## Calculated net spin moment per atom and degree of spin polarisation near the Fermi level of crystals that contain manganese

In this section I turn to 13 crystals that contain manganese. Their net spin moment per atom and degree of spin polarisation near the Fermi level, as listed below, come from calculations with PBE that I carried out in Quantum ESPRESSO. The column of mean atomic masses stands apart from the others: its values follow from the composition alone.

| crystal | structure | mean atomic mass (u) | net moment per atom (μB) | degree of spin polarisation (%) |
|---|---|---|---|---|
| Y2MnAlO6 | R-3 | 35.57 | 0.40 | 100.00 |
| MnFe3 | P4/mmm | 55.62 | 1.89 | 53.29 |
| MnFeNi6 | Fm-3m | 57.87 | 1.25 | 41.89 |
| Mn3InC | Pm-3m | 58.33 | 1.20 | 56.19 |
| MnFeBi2O6 | P4/mmm | 62.47 | 0.68 | 42.42 |
| MnCoAs2 | Pmn2_1 | 65.93 | 0.31 | 59.39 |
| Mn3Fe2RuAs3 | Amm2 | 66.93 | 1.42 | 39.12 |
| HfMnIn2Si2 | P-3m1 | 86.54 | 0.51 | 30.85 |
| MnCoCuPb | F-43m | 96.15 | 1.17 | 44.27 |
| MnNi3Pt3Ru | P4mm | 114.67 | 0.96 | 14.48 |
| MnPb | P2_13 | 131.07 | 1.82 | 45.40 |
| Sr2MnRePb4 | I-4m2 | 155.65 | 0.46 | 19.81 |
| MnAu4 | I4/m | 168.56 | 0.84 | 9.24 |

The degree of spin polarisation near the Fermi level ranges from 9.24 % for MnAu4 to 100.00 % for Y2MnAlO6. Looking down the table, I see that the crystals with a higher mean atomic mass mostly show a lower degree of spin polarisation near the Fermi level. A counterexample: MnPb (mean atomic mass 131.07 u, degree of spin polarisation near the Fermi level 45.40 %) and Mn3Fe2RuAs3 (mean atomic mass 66.93 u, degree of spin polarisation near the Fermi level 39.12 %). The mean atomic mass of MnPb is higher, yet its degree of spin polarisation near the Fermi level is higher.